Table of shear modulus and lattice parameter a for crystals of space group F-43m that contain oxygen

For 8 crystals of space group F-43m that contain oxygen, the table gives the shear modulus and lattice parameter a as calculated with PBE in SIESTA. The column of mean atomic mass comes from the formula, not from the calculations.

| crystal | shear modulus (GPa) | mean atomic mass (u) | a (Å) |
|---|---|---|---|
| MgZnAl4O8 | 94.62 | 23.3 | 8.194 |
| TiSiO4 | 25.36 | 23.3 | 7.965 |
| Mg4SiSnO8 | 75.22 | 26.6 | 8.487 |
| ZrSiO4 | 20.60 | 30.6 | 8.311 |
| SnSiO4 | 16.77 | 35.1 | 8.244 |
| MgZnRh4O8 | 50.77 | 45.0 | 8.646 |
| HfZn4SnO8 | 46.90 | 49.1 | 8.767 |
| BaSrMgWO6 | 82.43 | 52.9 | 8.098 |

Among these crystals, MgZnAl4O8 has the highest shear modulus, at 94.62 GPa, and SnSiO4 the lowest shear modulus, at 16.77 GPa. The shear modulus and the lattice parameter a show no clear relation in this table. The 4 crystals that contain magnesium have a mean shear modulus of 75.76 GPa, the others one of 27.41 GPa.